The table below lists the change in volume per atom, density of states near the Fermi level and distance to the site's neighbours of 20 point defects in crystals that contain copper, all calculated with PBEsol in the unnamed plane-wave code.

\begin{tabular}{lrrrrr}
\hline
crystal & crystal structure & defect & change in volume (\%) & DOS within 0.4 eV of the Fermi level (states/eV per atom) & mean distance to neighbours (Å) \\
\hline
CaCu2O3 & Pmmn & F-doped, cell of 48 atoms & 0.1 & 0.3 & 1.9905 \\
LaCuO3 & R-3c & Zn-doped, cell of 40 atoms & 0.6 & 0.3 & 2.0073 \\
SrCu2O3 & Cmmm & 5.56\% F & 0.6 & 0.3 & 2.0811 \\
MgCu2O3 & Pmmn & 16.7\% C & -0.9 & 0.4 & 2.0845 \\
ZnCuO2 & P3m1 & Cl-doped, cell of 36 atoms & 3.4 & 0.6 & 2.3765 \\
Cu3SbSe4 & I-42m & Ti-doped, cell of 32 atoms & -1.8 & 0.4 & 2.4253 \\
Cu & fcc & 6.25\% Be & -1.5 & 0.3 & 2.4797 \\
SrCuAs & P6\_3/mmc & 12.5\% Sn & 2.7 & 0.2 & 2.5354 \\
Ca2Al7Cu & Cmm2 & Zn-doped, cell of 30 atoms & -0.7 & 0.3 & 2.5848 \\
TiAlCu2 & Heusler & Ta-doped, cell of 32 atoms & 0.5 & 0.5 & 2.6126 \\
Cu3Sn & P6\_3/mmc & 16.7\% Co & -2.7 & 0.5 & 2.6615 \\
Cu3AuSn4 & P-3m1 & 25\% Ge & -4.0 & 0.3 & 2.6852 \\
Cu3AsS4 & Pmn2\_1 & I-doped, cell of 32 atoms & 3.3 & 0.4 & 2.6949 \\
ZnAlCu12Bi2 & P-6m2 & 16.7\% Pb & -0.5 & 0.3 & 2.7083 \\
NiCuPdSn & Pmmm & 25\% Ag & 1.3 & 0.5 & 2.7339 \\
Al3Cu4 & R-3m & 16.7\% Ge & 1.1 & 0.3 & 2.7475 \\
Ni4CuAuSn2 & R-3m & 25\% Fe & 1.1 & 0.7 & 2.7576 \\
Al3Cu & C2/m & 3.33\% Ga & -0.1 & 0.3 & 2.7873 \\
Mg6CuSb & Amm2 & 16.7\% Cd & -3.0 & 0.3 & 3.0748 \\
In4CuAg & I422 & 25\% Ge & -4.4 & 0.3 & 3.2182 \\
\hline
\end{tabular}

The largest change in volume per atom belongs to Cl-doped ZnCuO2, with 3.4 %, and the smallest change in volume per atom to In4CuAg with 25% Ge, with −4.4 %. Do not look for a trend between the change in volume per atom and the density of states near the Fermi level here, because the table does not show one.